## Calculated ionisation energy and band gap of films with (111) faces

The table below gives the ionisation energy and band gap of 10 films with (111) faces. All values were calculated with HSE06 in VASP. We took the crystal structures from an earlier relaxation with PBEsol.

```
crystal	crystal structure	film	ionisation energy (eV)	band gap (eV)
SrF2(111)	–	10 Å, F at the surface	9.33	8.249
Li2Se(111)	antifluorite	6.9 Å	5.28	4.007
C(111)	diamond	6.2 Å, H-capped	4.47	3.651
CeO2(111)	fluorite	9.3 Å	7.23	3.555
Si(111)	diamond	6.3 Å, H-capped	5.34	2.092
Cu2O(111)	Pn-3m	9.8 Å	5.68	1.927
Ag2O(111)	Pn-3m	8.1 Å	5.75	1.591
Ge3Cl(111)	–	10 Å, H-capped, Cl at the surface	6.32	0.995
Ge3F(111)	–	10 Å, H-capped, F at the surface	7.58	0.931
Ge4Br(111)	–	13 Å, H-capped, Br at the surface	5.83	0.906
```

The ionisation energy ranges from 4.47 eV for C(111) to 9.33 eV for SrF2(111). In this table, the ionisation energy and the band gap show no clear relation.